**Computed Fermi velocity and density of states near the Fermi level for crystals of two elements**

Using PBEsol+SOC as implemented in GPAW 26.7.0, we computed the Fermi velocity and density of states near the Fermi level of 13 crystals of two elements. The table below summarizes these values. The calculations start from structures that had already been relaxed with PBEsol. No calculation is needed for the mean atomic mass, which follows from the formula of each crystal.

| crystal | structure | mean Fermi velocity (×10⁵ m/s) | DOS within 0.2 eV of the Fermi level (states/eV per atom) | mean atomic mass (u) |
|---|---|---|---|---|
| TiNi | Cmcm | 2.12 | 0.664 | 53 |
| YSc | WC type | 2.36 | 1.958 | 67 |
| SrCa | P4/mmm | 2.81 | 1.242 | 64 |
| AuPd3 | Cu3Au type | 2.92 | 1.304 | 129 |
| CaLa | P4/mmm | 3.16 | 1.567 | 89 |
| AgW | CsCl type | 3.57 | 1.176 | 146 |
| PdTe | NiAs type | 5.47 | 0.503 | 117 |
| RuRe | R-3m | 5.49 | 0.991 | 144 |
| HfRu | CsCl type | 6.96 | 0.242 | 140 |
| LaC2 | I4/mmm | 7.49 | 0.323 | 54 |
| Cu3Au | Cu3Au type | 7.77 | 0.295 | 97 |
| TaB2 | P6/mmm | 8.71 | 0.322 | 68 |
| Mg3Cd | Cu3Au type | 10.27 | 0.412 | 46 |

The Fermi velocity and the density of states near the Fermi level largely run against each other, so a higher Fermi velocity mostly comes with a lower density of states near the Fermi level. Compare CaLa with TiNi. The Fermi velocity is higher for CaLa (3.16 ×10⁵ m/s against 2.12 ×10⁵ m/s), but the density of states near the Fermi level of CaLa is higher (1.567 states/eV per atom against 0.664 states/eV per atom). The Fermi velocity ranges from 2.12 ×10⁵ m/s for TiNi up to 10.27 ×10⁵ m/s for Mg3Cd.